Calculated Debye temperature and elastic constant C12 for crystals of space group R3m

The table below lists the Debye temperature and elastic constant C12 of 8 crystals of space group R3m, calculated with PET-OMAD-S in UPET 0.3.1.

\begin{tabular}{lrr}
\hline
crystal & elastic Debye temperature (K) & C12 (GPa) \\
\hline
CsGeCl3 & 164 & 5 \\
Ge4SnTe2Se3 & 220 & 24 \\
Zn4CdTe5 & 205 & 32 \\
GaInAs2 & 260 & 37 \\
Al3In2As5 & 290 & 41 \\
Y2ScInN4 & 562 & 106 \\
YSc2GaN4 & 597 & 127 \\
AgPtIr3 & 337 & 191 \\
\hline
\end{tabular}

As a rule, where the elastic constant C12 was higher, the Debye temperature was higher too. Zn4CdTe5 and Ge4SnTe2Se3 went against this trend. Zn4CdTe5 had the higher elastic constant C12 of the two (32 GPa against 24 GPa), yet its Debye temperature was lower: 205 K against 220 K. YSc2GaN4 came out with the highest Debye temperature, 597 K. At the other end, CsGeCl3 gave 164 K.